**Films with (100) faces: calculated ionisation energy and minimum direct gap**

Below are 12 films with (100) faces with their ionisation energy and minimum direct gap, as calculated using SIESTA 5.4.2 with vdW-DF-cx. Relaxation of the crystal structures had been carried out with PBEsol beforehand.

```
crystal	crystal structure	film	ionisation energy (eV)	minimum direct gap (eV)
Sr4BiSb(100)	I4mm	5.0 Å	0.791	0.3
NaZnAs(100)	P4/nmm	8.2 Å	3.435	0.4
AlIn4As3P2(100)	I-4m2	6.3 Å	5.021	0.9
SnPb4Se5(100)	I4/mmm	4.3 Å	4.658	1.4
Ga3AsP2(100)	Cmc2_1	5.8 Å	5.410	1.5
LiAgSe(100)	P2_1	12.3 Å	5.009	1.5
La2Si3N4O3(100)	P-42_1m	7.8 Å	3.769	1.8
Zn4CdSe5(100)	I-4m2	6.1 Å	5.518	2.0
MgTaNbO6(100)	P-42_1m	9.5 Å	7.799	2.8
TaPO5(100)	P4/nmm	6.5 Å	7.928	3.1
NbAlO4(100)	C2/m	11.6 Å	7.659	3.3
HfO2(100)	Pca2_1	7.8 Å	7.128	4.1
```

By and large, ionisation energy increases along with minimum direct gap across these crystals. One exception: La2Si3N4O3(100) has the larger minimum direct gap (1.8 eV against 0.9 eV for AlIn4As3P2(100)), yet its ionisation energy (3.769 eV) is lower than that of AlIn4As3P2(100) (5.021 eV). For the 5 entries that contain oxygen, the mean ionisation energy comes to 6.857 eV. For the rest it is 4.263 eV.